For 12 point defects in crystals that contain antimony, the defect formation energy, maximum shift of a host atom and outward shift of the neighbours were calculated with r2SCAN, using VASP. The results are gathered in the table below.

```
crystal      crystal structure                                                defect  defect formation energy (eV)  max. shift of a host atom (Å)  mean outward shift of neighbours (Å)
In4SbP3                  P-43m                          In vacancy, cell of 31 atoms                           3.2                           2.29                                  -0.6
AlInSbAs                   R3m  As vacancy (next to 3 Al and 1 In), cell of 31 atoms                           3.5                           0.97                                  -0.2
Al2InSb3                  Imm2                   Al-on-In antisite, cell of 30 atoms                           0.0                           0.12                                  -0.1
Al4Sb2AsP                   Pm                           P vacancy, cell of 31 atoms                           4.1                           0.98                                  -0.1
Al12Sb2AsP9                 Cm             P vacancy (site 4 of 6), cell of 23 atoms                           4.6                           0.51                                  -0.1
AlInSbP                   Pmm2                   In-on-Sb antisite, cell of 32 atoms                           1.6                           0.41                                   0.0
GeSb2Te4                  R-3m                   Te-on-Sb antisite, cell of 28 atoms                          -0.1                           0.18                                   0.0
Ag12Sn3Sb                 Pmm2     Sn-on-Ag antisite (site 5 of 8), cell of 32 atoms                           0.9                           0.11                                   0.1
RuSb2                     Pnnm                          Sb vacancy, cell of 23 atoms                           3.3                           0.30                                   0.1
Sb2AsS2                   C2/m                   Sb-on-As antisite, cell of 30 atoms                           0.2                           0.12                                   0.1
In2SbAs                   P3m1                   Sb-on-As antisite, cell of 36 atoms                           0.2                           0.14                                   0.1
Al4Sb3As                 I-42m                   Sb-on-Al antisite, cell of 32 atoms                           2.1                           0.55                                   0.3
```

- If we compare the maximum shift of a host atom with the defect formation energy, we see a general tendency for a larger maximum shift of a host atom to come with a higher defect formation energy.
- An exception is the In vacancy in In4SbP3. Its maximum shift of a host atom (2.29 Å) is larger than that of the P vacancy in Al12Sb2AsP9 (0.51 Å), while its defect formation energy (3.2 eV) is lower than that of the P vacancy in Al12Sb2AsP9 (4.6 eV).
- Of all the crystals listed, the P vacancy in Al12Sb2AsP9 has the highest defect formation energy, at 4.6 eV. The lowest defect formation energy belongs to the Te-on-Sb antisite in GeSb2Te4, at -0.1 eV.
- Among the crystals, 4 contain phosphorus. Their mean defect formation energy is 3.4 eV, against 1.3 eV for the other crystals.